**Calculated work function, density of states near the Fermi level and mean nearest-neighbour distance for films that contain tantalum**

We look at 8 films that contain tantalum in this table. The work function, density of states near the Fermi level and mean nearest-neighbour distance were calculated with r2SCAN, using the unnamed plane-wave code.

| crystal | crystal structure | film | work function (eV) | DOS within 0.2 eV of the Fermi level (states/eV per atom) | mean nearest-neighbour distance (Å) |
|---|---|---|---|---|---|
| TaWMo2(010) | Cmm2 | 11.4 Å | 4.7 | 0.7 | 2.710 |
| TaNbAsP(100) | Imm2 | 8.4 Å | 4.8 | 0.6 | 2.493 |
| Ta10CoPtMo8(110) | – | 9 Å, Pt at the surface | 4.8 | 0.7 | 2.678 |
| Ta2NbC3(10-10) | P-3m1 | 13.7 Å | 4.2 | 0.3 | 2.133 |
| Ta2N(11-20) | P-31m | 5.3 Å | 3.9 | 0.9 | 2.075 |
| TaNbAl6(010) | C2/m | 5.7 Å | 4.4 | 0.5 | 2.697 |
| Ta6C2N(11-20) | P312 | 10.8 Å | 3.6 | 0.5 | 2.110 |
| YTaC2(10-10) | R-3m | 5.6 Å | 3.9 | 0.5 | 2.098 |

Compare the work function with the mean nearest-neighbour distance. On the whole, a larger work function comes with a larger mean nearest-neighbour distance. TaNbAsP(100) and TaNbAl6(010) break the pattern. TaNbAsP(100) has the larger work function, at 4.8 eV against 4.4 eV. Its mean nearest-neighbour distance, 2.493 Å, is smaller than the 2.697 Å of TaNbAl6(010). The largest mean nearest-neighbour distance belongs to TaWMo2(010) (2.710 Å). The smallest mean nearest-neighbour distance belongs to Ta2N(11-20) (2.075 Å).